## Computed maximum atomic spin moment, density and volume per atom of crystals of space group C2/m that contain molybdenum

The following 11 crystals of space group C2/m that contain molybdenum were calculated with PBEsol in VASP, and the table reports their maximum atomic spin moment, density and volume per atom.

```
crystal     max. spin moment of an atom (μB)  density (g/cm³)  volume per atom (Å³)
Cr3Mo4N7                                2.53             8.13                  9.31
Ti2NbMoO8                               1.11             5.25                 10.87
HfTi2MoO8                               1.29             6.24                 11.05
In3WMo2O12                              0.57             6.99                 12.04
Y5Mo2O12                                0.31             5.59                 12.95
WMoO5                                   0.64             6.49                 13.15
BaMoP2O8                                1.67             4.10                 14.28
Al6WMo                                  0.34             6.15                 14.90
BaMoAs2O8                               1.54             4.70                 15.05
VMo2S4                                  1.25             5.74                 15.33
Au4Mo                                   1.30            17.62                 16.66
```

- No clear relation between the volume per atom and the density is apparent in this table.
- The density of a crystal equals its mean atomic mass divided by its volume per atom. With the mass in u and the volume in Å³, multiplying the quotient by 1.6605 gives the density in g/cm³.
- The densities range from 4.10 g/cm³ for BaMoP2O8 to 17.62 g/cm³ for Au4Mo.
- For the 7 entries that contain oxygen, the density averages 5.62 g/cm³. The corresponding mean for the other entries is 9.41 g/cm³.